Shear modulus, longitudinal speed of sound and lattice parameter a across crystals of the Cu3Au type

The table below lists shear modulus, longitudinal speed of sound and lattice parameter a for 13 crystals of the Cu3Au type. These are calculated values, obtained with r2SCAN using VASP.

| crystal | shear modulus (GPa) | longitudinal speed of sound (km/s) | a (Å) |
|---|---|---|---|
| CaTl3 | 14.3 | 2.40 | 4.828 |
| ThSc3 | 32.3 | 4.11 | 4.742 |
| Th3Y | 34.4 | 3.10 | 5.060 |
| MnCu3 | 45.8 | 4.85 | 3.680 |
| LuGa3 | 47.2 | 4.07 | 4.170 |
| AlCu3 | 48.7 | 5.33 | 3.645 |
| Fe3As | 67.6 | 5.61 | 3.706 |
| AgPt3 | 67.9 | 4.13 | 3.972 |
| InPt3 | 71.4 | 4.20 | 4.018 |
| ZrAl3 | 74.6 | 7.09 | 4.082 |
| FeNi3 | 104.2 | 6.28 | 3.513 |
| Mn3Fe | 150.8 | 7.59 | 3.455 |
| TaCo3 | 154.5 | 6.12 | 3.602 |

The longitudinal speed of sound is highest for Mn3Fe, with 7.59 km/s, and lowest for CaTl3, with 2.40 km/s. The shear modulus and the longitudinal speed of sound broadly move together here. A higher shear modulus usually means a higher longitudinal speed of sound, though not in every case. AgPt3 goes against this. Its shear modulus is higher than that of MnCu3 (67.9 GPa against 45.8 GPa), yet its longitudinal speed of sound is lower (4.13 km/s against 4.85 km/s).